## Table of effective electron mass, band gap, formation energy and mean nearest-neighbour distance for crystals that contain oxygen

This table gives effective electron mass, band gap, formation energy and mean nearest-neighbour distance for 12 crystals that contain oxygen. Calculations done in VASP at the r2SCAN level.

```
crystal             electron mass (mₑ)  band gap (eV)  formation energy (eV/atom)  mean nearest-neighbour distance (Å)
SiGeO4 (Imm2)                     0.59          4.924                     −2.3526                                 1.63
BaSrHf2O6 (Cmmm)                  0.49          4.213                     −3.7357                                 2.22
BaCaHf2O6 (Pmm2)                  0.62          4.188                     −3.6844                                 2.17
BaHf2PbO6 (I4mm)                  0.43          3.986                     −3.3006                                 2.19
HfTiO4 (C2/m)                     3.21          3.664                     −3.5873                                 1.90
ZrHfSn2O8 (Pm)                    0.50          3.580                     −2.7767                                 2.04
Ba2HfTiO6 (Amm2)                  2.89          3.132                     −3.6013                                 2.13
SiSn3O8 (P3m1)                    0.40          2.647                     −1.7235                                 1.78
Zn2SiO4 (Cmmm)                    0.28          2.614                     −2.0594                                 1.81
TaSbO5 (I4mm)                     1.00          2.506                     −2.0876                                 1.90
LaAlBi2O6 (Pmn2_1)                0.89          2.382                     −2.2605                                 1.98
CaZrAl2O6 (P4/mmm)                0.64          2.154                     −3.2790                                 1.97
```

BaSrHf2O6 has the largest mean nearest-neighbour distance in the table, 2.22 Å. SiGeO4 has the smallest, 1.63 Å. As formation energy goes up, mean nearest-neighbour distance mostly goes down. A few rows do not fit. Compare ZrHfSn2O8 and HfTiO4. ZrHfSn2O8 has the higher formation energy, −2.7767 eV/atom against −3.5873 eV/atom. But its mean nearest-neighbour distance is larger, 2.04 Å against 1.90 Å.